## Calculated band gap and ionisation energy for a set of films that contain aluminium

For 10 films that contain aluminium, the band gap and ionisation energy given below were computed with GPAW at the SCAN level. Prior to these calculations, all structures had been relaxed using PBE.

```json
[
  {"crystal": "AlN(10-10)", "crystal structure": "wurtzite", "film": "10.8 Å", "band gap (eV)": 3.09, "ionisation energy (eV)": 5.86},
  {"crystal": "Al3GaAs3P(010)", "crystal structure": "Cm", "film": "4.0 Å", "band gap (eV)": 2.19, "ionisation energy (eV)": 5.88},
  {"crystal": "AlGa2AsP2(11-20)", "crystal structure": "P3m1", "film": "4.0 Å", "band gap (eV)": 2.19, "ionisation energy (eV)": 5.86},
  {"crystal": "AlGa2As3(11-20)", "crystal structure": "P3m1", "film": "4.1 Å", "band gap (eV)": 1.94, "ionisation energy (eV)": 5.60},
  {"crystal": "Al6As5P(10-10)", "crystal structure": "P31m", "film": "12.0 Å", "band gap (eV)": 1.91, "ionisation energy (eV)": 5.71},
  {"crystal": "Ga3AlAs4(010)", "crystal structure": "Cm", "film": "8.1 Å", "band gap (eV)": 1.65, "ionisation energy (eV)": 5.51},
  {"crystal": "Al3As2P(11-20)", "crystal structure": "P3m1", "film": "8.0 Å", "band gap (eV)": 1.52, "ionisation energy (eV)": 5.75},
  {"crystal": "Al2Ga3As5(100)", "crystal structure": "Imm2", "film": "8.1 Å", "band gap (eV)": 1.38, "ionisation energy (eV)": 5.38},
  {"crystal": "AlAs(110)", "crystal structure": "zinc blende", "film": "14.2 Å", "band gap (eV)": 1.15, "ionisation energy (eV)": 5.59},
  {"crystal": "AlGa2As2P(11-20)", "crystal structure": "P3m1", "film": "10.0 Å", "band gap (eV)": 1.13, "ionisation energy (eV)": 5.43}
]
```

In general, the ionisation energy is higher where the band gap is larger, although the relation is not strict. This tendency is not without exceptions. Although AlGa2As3(11-20) has the larger band gap (1.94 eV against 1.52 eV for Al3As2P(11-20)), its ionisation energy of 5.60 eV is lower than that of Al3As2P(11-20), 5.75 eV.